Crystals of space group R-3m: Fermi velocity and mean nearest-neighbour distance

For 10 crystals of space group R-3m I ran PBEsol calculations in VASP. The table gives the resulting Fermi velocity and mean nearest-neighbour distance. Unlike the other columns, the mean atomic mass needs no calculation. The formula gives it.

```
crystal	mean atomic mass (u)	mean Fermi velocity (×10⁵ m/s)	mean nearest-neighbour distance (Å)
LiVO2	22.47	2.9	2.008
VGaO2	38.17	3.1	2.003
Ti2AlC	33.68	4.0	2.289
PtRu3	124.57	5.2	2.645
LuNbC2	72.97	5.3	2.273
AgW	145.86	5.9	2.756
ZrWC2	74.77	6.0	2.218
HgZnTe2	130.29	6.6	2.875
Al2TeS	53.41	7.1	2.682
CdSnAs2	95.24	7.9	2.816
```

- A larger mean nearest-neighbour distance tends to go with a higher Fermi velocity, though not in every case.
- Compare PtRu3 and ZrWC2. The mean nearest-neighbour distance of PtRu3 is larger (2.645 Å against 2.218 Å), but its Fermi velocity, 5.2 ×10⁵ m/s, is lower than that of ZrWC2, 6.0 ×10⁵ m/s.
- HgZnTe2 has the largest mean nearest-neighbour distance in the table, 2.875 Å. VGaO2 has the smallest, 2.003 Å.